### The elastic constant C13, minimum direct gap and elastic constant C44 of crystals of two elements

SIESTA was used to compute the elastic constant C13, minimum direct gap and elastic constant C44 of 16 crystals of two elements with PBEsol. The table collects the results.

| crystal | C13 (GPa) | minimum direct gap (eV) | C44 (GPa) |
|---|---|---|---|
| Li3As (P6_3/mmc) | 2.0 | 1.73 | 23 |
| Na3Sb (P6_3/mmc) | 5.0 | 0.48 | 9 |
| Na3As (P6_3/mmc) | 6.0 | 0.16 | 11 |
| LiCl (wurtzite) | 20.8 | 5.76 | 8 |
| AlSb (wurtzite) | 27.3 | 1.03 | 23 |
| Mg3P2 (P-3m1) | 34.0 | 1.68 | 36 |
| BP (R-3m) | 37.4 | 2.32 | 137 |
| CdAs2 (I4_122) | 41.1 | 0.88 | 35 |
| Y2Se3 (P-3m1) | 55.3 | 1.52 | 40 |
| ZnS (R3m) | 63.3 | 2.42 | 30 |
| ZrO2 (P4_2/nmc) | 78.8 | 4.01 | 45 |
| GaN (wurtzite) | 88.0 | 1.87 | 90 |
| MgO (P4_2/mnm) | 97.2 | 3.20 | 45 |
| ZrO2 (P4_2/mnm) | 149.6 | 3.47 | 94 |
| HfO2 (rutile) | 158.3 | 3.82 | 102 |
| HfO2 (P4_2/mnm) | 159.0 | 3.81 | 105 |

As a rule, the elastic constant C44 goes up with the elastic constant C13. It is a tendency, not a law. MgO and BP go against the trend. The elastic constant C13 is 97.2 GPa for MgO and 37.4 GPa for BP. But the elastic constant C44 is 45 GPa for MgO and 137 GPa for BP, so it is lower for MgO. LiCl and Li3As also go against the trend. LiCl has the higher elastic constant C13, 20.8 GPa against 2.0 GPa. Yet its elastic constant C44 is lower, at 8 GPa against 23 GPa. HfO2 (P4_2/mnm) has the highest elastic constant C13 in the table, at 159.0 GPa. Li3As has the lowest, at 2.0 GPa.